Results for crystals that contain chromium: maximum atomic spin moment, density of states near the Fermi level and degree of spin polarisation near the Fermi level

The table lists maximum atomic spin moment, density of states near the Fermi level and degree of spin polarisation near the Fermi level for 18 crystals that contain chromium, calculated with PBEsol in SIESTA 5.4.2. Structures used here come from an earlier relaxation with PBE.

| crystal | max. spin moment of an atom (μB) | DOS within 0.2 eV of the Fermi level (states/eV per atom) | degree of spin polarisation (%) |
|---|---|---|---|
| Hf4Cr2BN (P-3m1) | 2.59 | 0.9 | 3.88 |
| HfCrN (Cmmm) | 0.82 | 0.8 | 12.06 |
| CrNiTe2 (Imm2) | 3.40 | 0.8 | 12.42 |
| CrMoSiGe (P2_1) | 1.54 | 0.7 | 19.08 |
| NaCr2S4 (P2/m) | 2.79 | 0.7 | 97.18 |
| HfCrC2 (R-3m) | 1.71 | 0.6 | 56.82 |
| Li2CrFeO4 (I-4m2) | 3.70 | 0.5 | 15.31 |
| TiCrMo2B4 (Amm2) | 0.50 | 0.5 | 8.50 |
| CrSe (NiAs type) | 3.90 | 0.5 | 42.34 |
| TaCr2CN2 (Amm2) | 0.36 | 0.4 | 29.40 |
| Cr2MoN3 (Immm) | 2.48 | 0.4 | 2.29 |
| TiCr2Ge6 (C222) | 1.23 | 0.4 | 4.44 |
| HfTi2Cr2N5 (R3m) | 2.21 | 0.4 | 14.56 |
| Ti2Cr2MoN5 (R3m) | 2.31 | 0.4 | 22.27 |
| Ca2CrO4 (I4/mmm) | 1.67 | 0.3 | 89.52 |
| VCrO4 (Cmmm) | 2.25 | 0.3 | 97.89 |
| TiCrPb2O6 (P4/mmm) | 1.88 | 0.3 | 99.99 |
| Cr3Se4 (C2/m) | 3.43 | 0.3 | 94.75 |

The maximum atomic spin moment ranges from 0.36 μB for TaCr2CN2 to 3.90 μB for CrSe. Sorting the entries by maximum atomic spin moment does not produce any clear trend in degree of spin polarisation near the Fermi level.